For 6 thorium interstitials, the maximum shift of a host atom and density of states near the Fermi level were calculated with PBEsol, using the unnamed plane-wave code, and are summarised in the table.

| crystal | crystal structure | defect | max. shift of a host atom (Å) | DOS within 0.4 eV of the Fermi level (states/eV per atom) |
|---|---|---|---|---|
| Th2SbN2 | I4/mmm | Th interstitial, −2% biaxial strain in the (001) plane, cell of 26 atoms | 0.6 | 0.245 |
| ThRhSi3 | I4mm | Th interstitial, cell of 26 atoms | 1.6 | 0.419 |
| ThAl2 | P6/mmm | Th interstitial, cell of 37 atoms | 0.9 | 0.618 |
| ThCr2Si2 | I4/mmm | Th interstitial, cell of 26 atoms | 0.9 | 0.893 |
| Th3Al2 | P4/mbm | Th interstitial, cell of 31 atoms | 3.3 | 1.052 |
| Th3Na | Cu3Au type | Th interstitial, cell of 33 atoms | 3.7 | 1.420 |

For the Th interstitial in Th3Na, a density of states near the Fermi level of 1.420 states/eV per atom is obtained, the highest in the table. The lowest, 0.245 states/eV per atom, is obtained for the Th interstitial in Th2SbN2. The density of states near the Fermi level and the maximum shift of a host atom tend to rise together, with a higher density of states near the Fermi level usually accompanied by a larger maximum shift of a host atom. One departure from this is found for the Th interstitial in ThCr2Si2 compared with the Th interstitial in ThRhSi3. The density of states near the Fermi level is higher for the Th interstitial in ThCr2Si2 (0.893 states/eV per atom against 0.419 states/eV per atom), but the maximum shift of a host atom is smaller (0.9 Å against 1.6 Å).